Calculations with PBEsol in Quantum ESPRESSO 7.5 provided the minimum optical phonon frequency and effective electron mass of 14 crystals of space group I4/mmm, which are summarized in the table below.

| crystal | min. optical phonon at Γ (cm⁻¹) | electron mass (mₑ) |
|---|---|---|
| Li3AsO4 | −208.8 | 0.982 |
| Na2Li3F5 | −107.2 | 0.783 |
| K2SrNb2O7 | −33.6 | 0.422 |
| Bi2SeO2 | 55.9 | 0.158 |
| Ca4Sb2O | 75.3 | 0.204 |
| SrCu2Se2 | 78.8 | 0.112 |
| Ba2SnO4 | 88.1 | 0.380 |
| K2SrSb2O7 | 93.7 | 0.343 |
| Ca2ZnCl2O2 | 97.4 | 0.769 |
| Sc3In2N5 | 105.5 | 0.289 |
| K2CdH4 | 107.3 | 0.365 |
| K2MgH4 | 111.6 | 0.449 |
| Ca2ZnN2 | 160.9 | 1.211 |
| Li2GeN2 | 167.2 | 0.415 |

For these crystals, knowing the effective electron mass says little about the minimum optical phonon frequency. In the table of phonon frequencies, a negative value stands for an imaginary frequency. Where one appears, the structure is not stable in this form.